The following 12 crystals of three elements are listed with their elastic constant C12, minimum optical phonon frequency and Young's modulus, as calculated with MACE-MPA-0 in the program MACE.

```json
[
  {"crystal": "TiAlCu2 (P4mm)", "C12 (GPa)": 106, "min. optical phonon at Γ (cm⁻¹)": 154, "Young's modulus (GPa)": 135.9},
  {"crystal": "LiMnS2 (R-3m)", "C12 (GPa)": 25, "min. optical phonon at Γ (cm⁻¹)": 130, "Young's modulus (GPa)": 68.3},
  {"crystal": "TaNb3C4 (Pm-3m)", "C12 (GPa)": 178, "min. optical phonon at Γ (cm⁻¹)": 129, "Young's modulus (GPa)": 479.5},
  {"crystal": "TiTaCo (P3m1)", "C12 (GPa)": 158, "min. optical phonon at Γ (cm⁻¹)": 124, "Young's modulus (GPa)": 86.3},
  {"crystal": "YSc4N5 (R-3m)", "C12 (GPa)": 83, "min. optical phonon at Γ (cm⁻¹)": 113, "Young's modulus (GPa)": 352.9},
  {"crystal": "SrCuN (P6_3/mmc)", "C12 (GPa)": 75, "min. optical phonon at Γ (cm⁻¹)": 84, "Young's modulus (GPa)": 102.5},
  {"crystal": "Sc6TiTe2 (P-62m)", "C12 (GPa)": 41, "min. optical phonon at Γ (cm⁻¹)": 72, "Young's modulus (GPa)": 63.5},
  {"crystal": "Ag3AsO3 (R3c)", "C12 (GPa)": 33, "min. optical phonon at Γ (cm⁻¹)": 31, "Young's modulus (GPa)": 40.5},
  {"crystal": "LiTi2Te4 (spinel)", "C12 (GPa)": 36, "min. optical phonon at Γ (cm⁻¹)": 26, "Young's modulus (GPa)": 32.7},
  {"crystal": "CuAu5Sn6 (P-3m1)", "C12 (GPa)": 69, "min. optical phonon at Γ (cm⁻¹)": 24, "Young's modulus (GPa)": 44.6},
  {"crystal": "CaNi3C (Pm-3m)", "C12 (GPa)": 101, "min. optical phonon at Γ (cm⁻¹)": -83, "Young's modulus (GPa)": 111.6},
  {"crystal": "TiAlIr4 (F-43m)", "C12 (GPa)": 208, "min. optical phonon at Γ (cm⁻¹)": -98, "Young's modulus (GPa)": 163.2}
]
```

Crystals with a higher elastic constant C12 tend to have a higher Young's modulus as well. The trend does not hold everywhere. Compared with YSc4N5, TiTaCo has a higher elastic constant C12 (158 GPa against 83 GPa), but its Young's modulus is lower (86.3 GPa against 352.9 GPa).

Imaginary phonon frequencies appear in the table as negative values. Wherever they occur, the structure in its present form is not stable.